**Calculated band gap and refractive index at 589 nm of crystals that contain silver**

We begin with a table of 6 crystals that contain silver and their band gap and refractive index at 589 nm. The values come from calculations with SCAN+rVV10, carried out in VASP. The crystal structures were relaxed beforehand with r2SCAN, a different method from the one used for these values.

| crystal | structure | band gap (eV) | refractive index at 589 nm |
|---|---|---|---|
| GaCd2AgO4 | Ama2 | 0.00 | 1.968 |
| GaCd2AgO4 | I-42m | 0.00 | 2.049 |
| CaAgAuSiS4 | C2 | 1.02 | 2.765 |
| CaAg2SiS4 | I222 | 0.82 | 2.771 |
| Ca2Ag3AuSi2S8 | P2 | 1.47 | 2.777 |
| Ca2AgAu3Si2S8 | P2 | 1.23 | 2.793 |

The refractive index at 589 nm of Ca2AgAu3Si2S8, 2.793, is the highest in the table, while that of GaCd2AgO4 (Ama2), 1.968, is the lowest. There is a tendency in the table for the band gap to be larger where the refractive index at 589 nm is higher. We should not read too much into this tendency. For CaAg2SiS4 the refractive index at 589 nm is 2.771 and for CaAgAuSiS4 it is 2.765, so CaAg2SiS4 has the higher refractive index at 589 nm. Its band gap, however, is smaller, at 0.82 eV against 1.02 eV.